**Calculated density and mean nearest-neighbour distance for crystals of three elements**

The table gives density and mean nearest-neighbour distance of 11 crystals of three elements. These are calculated values, obtained with PW91 in VASP 6.6.1. The calculations do not give the mean atomic mass. The formula fixes it.

```
crystal           density (g/cm³)  mean atomic mass (u)  mean nearest-neighbour distance (Å)
Si5GeN8 (F-43m)              4.43                    23                                 1.85
Mn3GaC (Pm-3m)               7.42                    49                                 2.06
Si2GeC (P-4m2)               3.82                    35                                 2.08
AlB2As3 (I-4m2)              4.47                    46                                 2.18
CaMgF4 (P4/mmm)              3.23                    23                                 2.24
YHSe (P-6m2)                 5.60                    56                                 2.47
Mg2SeS (R3m)                 2.67                    40                                 2.50
GaInP2 (P4/mmm)              4.92                    62                                 2.63
AlGa2Sb3 (I-4m2)             4.89                    89                                 2.69
TiTaSi (P3m1)                8.44                    86                                 2.70
GeSb2Te4 (I-4m2)             6.03                   118                                 3.03
```

Crystals with a higher mean atomic mass mostly have a larger mean nearest-neighbour distance as well. An exception: Mn3GaC has a higher mean atomic mass than CaMgF4 (49 u, 23 u), but a smaller mean nearest-neighbour distance (2.06 Å, 2.24 Å). GeSb2Te4 has the largest mean nearest-neighbour distance in the table, at 3.03 Å. Si5GeN8 has the smallest, at 1.85 Å.